Table of mean nearest-neighbour distance and minimum optical phonon frequency for crystals that contain magnesium

We list 9 crystals that contain magnesium in the table below. Each row shows the mean nearest-neighbour distance and minimum optical phonon frequency of one crystal. These values were computed with MACE-MPA-0 in MACE.

| crystal | mean nearest-neighbour distance (Å) | min. optical phonon at Γ (cm⁻¹) |
|---|---|---|
| Mg4CuAs3 (P-6m2) | 2.672 | −148 |
| MgAg2Pb (P6_3/mmc) | 2.830 | −103 |
| MgZn5Se6 (Cm) | 2.495 | 52 |
| MgPbSeS (Pmm2) | 2.670 | 64 |
| Mg3Ni3As4 (P-43m) | 2.462 | 70 |
| SrMgTe2 (R-3m) | 3.104 | 74 |
| YMg2PO6 (Cc) | 1.826 | 92 |
| MgTiCo6C2 (P4/mmm) | 2.022 | 101 |
| MgCr4O8 (F-43m) | 1.964 | 117 |

In most cases, the crystal with the higher minimum optical phonon frequency has the smaller mean nearest-neighbour distance. SrMgTe2 and MgZn5Se6 go against this tendency. The minimum optical phonon frequency of SrMgTe2 is higher, at 74 cm⁻¹ against 52 cm⁻¹. Yet its mean nearest-neighbour distance is larger, at 3.104 Å against 2.495 Å. The mean nearest-neighbour distance ranges from 1.826 Å for YMg2PO6 to 3.104 Å for SrMgTe2. In the table, a negative phonon frequency stands for an imaginary frequency. An imaginary frequency means that the structure is not stable in this form.